For 9 crystals of space group R3m we calculated the density and density of states near the Fermi level with PBEsol, running GPAW, and the results are summarised below. Note on the columns: the mean atomic mass is taken from the formula, not calculated.

```json
[
  {"crystal": "Zn3Pt3Ge2", "mean atomic mass (u)": 115.83, "density (g/cm³)": 11.866, "DOS within 0.2 eV of the Fermi level (states/eV per atom)": 0.389},
  {"crystal": "ZnGeAsP", "mean atomic mass (u)": 60.98, "density (g/cm³)": 4.780, "DOS within 0.2 eV of the Fermi level (states/eV per atom)": 0.080},
  {"crystal": "BSbN2", "mean atomic mass (u)": 40.15, "density (g/cm³)": 6.372, "DOS within 0.2 eV of the Fermi level (states/eV per atom)": 0.232},
  {"crystal": "CaSiGe", "mean atomic mass (u)": 46.93, "density (g/cm³)": 3.424, "DOS within 0.2 eV of the Fermi level (states/eV per atom)": 0.234},
  {"crystal": "In2CoNiBi2", "mean atomic mass (u)": 127.54, "density (g/cm³)": 10.134, "DOS within 0.2 eV of the Fermi level (states/eV per atom)": 0.689},
  {"crystal": "ZrNbCN", "mean atomic mass (u)": 52.54, "density (g/cm³)": 7.641, "DOS within 0.2 eV of the Fermi level (states/eV per atom)": 0.326},
  {"crystal": "TiWCN", "mean atomic mass (u)": 64.43, "density (g/cm³)": 10.817, "DOS within 0.2 eV of the Fermi level (states/eV per atom)": 0.334},
  {"crystal": "NiCu2Ag3Bi2", "mean atomic mass (u)": 115.92, "density (g/cm³)": 11.060, "DOS within 0.2 eV of the Fermi level (states/eV per atom)": 0.315},
  {"crystal": "NiCu4AgSn2", "mean atomic mass (u)": 82.27, "density (g/cm³)": 9.488, "DOS within 0.2 eV of the Fermi level (states/eV per atom)": 0.311}
]
```

In most cases a crystal with a higher density of states near the Fermi level also has a higher density. Compare In2CoNiBi2 and NiCu2Ag3Bi2: 0.689 states/eV per atom against 0.315 states/eV per atom for the density of states near the Fermi level, but 10.134 g/cm³ against 11.060 g/cm³ for the density, so the density of In2CoNiBi2 is lower despite its higher density of states near the Fermi level. The density of states near the Fermi level ranges from 0.080 states/eV per atom for ZnGeAsP to 0.689 states/eV per atom for In2CoNiBi2. Splitting the table, the 3 crystals that contain nickel give a mean density of states near the Fermi level of 0.438 states/eV per atom, the remainder 0.266 states/eV per atom. Bear in mind that some of these crystals exist only on paper, and calculations of this kind do not tell us which can be made.